VASP calculations with PBEsol gave the density of states near the Fermi level and density of the 13 crystals of four elements set out in the table.

```
crystal,structure,DOS within 0.2 eV of the Fermi level (states/eV per atom),density (g/cm³)
AlB2P2N,Imm2,0.130,3.000
TiNbAl3Co3,P-4m2,1.014,6.247
HfTaWN3,P3m1,0.388,15.325
BaCaNb2O6,Imm2,0.261,5.780
Ti2WMoC4,C2/m,0.326,8.789
LuTiAl2O6,P4/mmm,0.291,6.496
FeCoPdIr,Pmmm,1.128,13.542
AlInAu2O4,R-3m,0.114,9.755
Ti4CdP4S,I4/mmm,0.751,4.136
SrHfZn4Sb4,P2/m,0.387,7.294
NbWAsC,Pmma,0.544,10.803
KScNb2O6,P4/mmm,0.497,4.766
ZrHfSnS6,P3m1,0.396,5.130
```

The highest density in the table belongs to HfTaWN3 (15.325 g/cm³), and the lowest to AlB2P2N (3.000 g/cm³). No obvious pattern links the density of these crystals to their density of states near the Fermi level. The 3 crystals that contain tungsten have a mean density of 11.639 g/cm³, against 6.615 g/cm³ for the others.